Here are 21 crystals that contain yttrium, and for each one we've got the bulk modulus and linear thermal expansion coefficient at 300 K, computed with PET-OMAD-S using UPET.

| crystal | structure | bulk modulus (GPa) | linear thermal expansion at 300 K (×10⁻⁶/K) |
|---|---|---|---|
| LiYTe2 | R-3m | 30 | 21.0 |
| Y4Se3S | Pm-3m | 83 | 18.5 |
| LaYSn6 | Fm-3m | 58 | 17.4 |
| YAg | CsCl type | 68 | 16.4 |
| YHg | CsCl type | 67 | 16.2 |
| Y3InAg2 | P-3m1 | 66 | 16.0 |
| YTlTeS | C2/m | 39 | 16.0 |
| Y2CdHg | P4/mmm | 63 | 15.7 |
| Y3CuAu2 | P-3m1 | 84 | 13.6 |
| YSc3Ni4Bi4 | P-43m | 94 | 12.0 |
| YScNi2Bi2 | P-4m2 | 88 | 11.9 |
| LaYNb2O8 | C2 | 131 | 11.7 |
| Y2CuIr | P4/mmm | 103 | 11.6 |
| Y3ScNi4Bi4 | P-43m | 86 | 11.5 |
| YPtBi | half-Heusler | 91 | 11.5 |
| Y3AgIr2 | P-3m1 | 112 | 10.6 |
| YSc2N3 | I4/mmm | 182 | 9.4 |
| YOs2Si2 | I4/mmm | 159 | 9.3 |
| YZrB4 | Pmmm | 192 | 6.4 |
| YScP2O8 | I-4m2 | 147 | 5.7 |
| YPO4 | I4_1/amd | 143 | 4.7 |

The largest linear thermal expansion coefficient at 300 K in the table belongs to LiYTe2, at 21.0 ×10⁻⁶/K, and the smallest to YPO4, at 4.7 ×10⁻⁶/K. Linear thermal expansion coefficient at 300 K and bulk modulus mostly pull in opposite directions in this table. Y4Se3S and YTlTeS don't follow the trend. The linear thermal expansion coefficient at 300 K of Y4Se3S is 18.5 ×10⁻⁶/K, that of YTlTeS 16.0 ×10⁻⁶/K, yet Y4Se3S has the higher bulk modulus: 83 GPa against 39 GPa. Compare YAg with Y2CdHg as well: YAg has a larger linear thermal expansion coefficient at 300 K, 16.4 ×10⁻⁶/K against 15.7 ×10⁻⁶/K, and still its bulk modulus of 68 GPa is higher than the 63 GPa we get for Y2CdHg. Averaged over the 3 crystals that contain oxygen, linear thermal expansion coefficient at 300 K comes to 7.4 ×10⁻⁶/K. For all the others it's 13.6 ×10⁻⁶/K.